**Calculated volume per atom, density and minimum direct gap of crystals that contain indium**

In this exercise we work with 10 crystals that contain indium, whose volume per atom, density and minimum direct gap were computed at the r2SCAN+D3(BJ)+SOC level in the unnamed plane-wave code. Only the mean atomic mass was obtained without calculation, simply from the formula.

| crystal | volume per atom (Å³) | density (g/cm³) | minimum direct gap (eV) | mean atomic mass (u) |
|---|---|---|---|---|
| InAlN2 (Pmn2_1) | 12.62 | 5.59 | 1.5 | 42.5 |
| Cs2InAgF6 (Fm-3m) | 18.33 | 5.46 | 2.7 | 60.2 |
| AlInCu2SeS3 (P1) | 20.18 | 4.57 | 1.1 | 55.5 |
| AlInP2 (Pmn2_1) | 22.65 | 3.73 | 1.9 | 50.9 |
| GaIn3P4 (Cm) | 23.96 | 4.66 | 1.2 | 67.3 |
| InP (R-3m) | 25.52 | 4.74 | 0.9 | 72.9 |
| Cs2InAgCl6 (Fm-3m) | 28.52 | 4.08 | 1.6 | 70.1 |
| In4TeSeS2 (P3m1) | 29.37 | 5.16 | 0.3 | 91.2 |
| InAlSb2 (Pmn2_1) | 31.63 | 5.06 | 0.7 | 96.3 |
| Cs2InAgBr6 (Fm-3m) | 33.19 | 4.84 | 0.7 | 96.8 |

Reading down the column, Cs2InAgBr6 has the largest volume per atom, 33.19 Å³, and InAlN2 the smallest, 12.62 Å³. If the rows are compared pairwise, the one with the larger volume per atom usually also has the higher mean atomic mass.

Against the tendency, AlInP2 combines a larger volume per atom than Cs2InAgF6 (22.65 Å³ against 18.33 Å³) with a mean atomic mass that is lower (50.9 u against 60.2 u). Along Cs2InAgF6 18.33 Å³, Cs2InAgCl6 28.52 Å³, Cs2InAgBr6 33.19 Å³, where one element moves down its group, the volume per atom goes up with each step.